Calculated mean nearest-neighbour distance, formation energy and band gap of crystals of space group Cm

Calculated values of the mean nearest-neighbour distance, formation energy and band gap are presented for 10 crystals of space group Cm. The calculations were carried out with VASP at the r2SCAN level.

```json
[
  {"crystal": "GeSn4Pb7", "mean nearest-neighbour distance (Å)": 2.864, "formation energy (eV/atom)": 0.15, "band gap (eV)": 0.00},
  {"crystal": "Ti2SiGe3", "mean nearest-neighbour distance (Å)": 2.452, "formation energy (eV/atom)": -0.13, "band gap (eV)": 0.00},
  {"crystal": "Ga3BSbAs3", "mean nearest-neighbour distance (Å)": 2.310, "formation energy (eV/atom)": -0.13, "band gap (eV)": 0.00},
  {"crystal": "AlGa2InPN3", "mean nearest-neighbour distance (Å)": 2.021, "formation energy (eV/atom)": -0.48, "band gap (eV)": 0.28},
  {"crystal": "Zn3CdTeSe2S", "mean nearest-neighbour distance (Å)": 2.455, "formation energy (eV/atom)": -0.74, "band gap (eV)": 1.33},
  {"crystal": "Ta3NbAsP3", "mean nearest-neighbour distance (Å)": 2.539, "formation energy (eV/atom)": -0.94, "band gap (eV)": 0.00},
  {"crystal": "NbV3N5", "mean nearest-neighbour distance (Å)": 1.929, "formation energy (eV/atom)": -1.17, "band gap (eV)": 0.00},
  {"crystal": "Mg3HgSe2S2", "mean nearest-neighbour distance (Å)": 2.510, "formation energy (eV/atom)": -1.22, "band gap (eV)": 1.75},
  {"crystal": "ZrSi2GeO8", "mean nearest-neighbour distance (Å)": 1.803, "formation energy (eV/atom)": -2.63, "band gap (eV)": 4.42},
  {"crystal": "KZrTiBiO6", "mean nearest-neighbour distance (Å)": 2.010, "formation energy (eV/atom)": -2.69, "band gap (eV)": 3.37}
]
```

The band gap and the formation energy broadly move in opposite directions: where the former is larger, the latter is usually lower. AlGa2InPN3 and NbV3N5 run counter to this tendency. The band gap of AlGa2InPN3 (0.28 eV) exceeds that of NbV3N5 (0.00 eV), whereas the formation energy of AlGa2InPN3 (-0.48 eV/atom) is higher than that of NbV3N5 (-1.17 eV/atom). Values of the formation energy range from -2.69 eV/atom for KZrTiBiO6 to 0.15 eV/atom for GeSn4Pb7.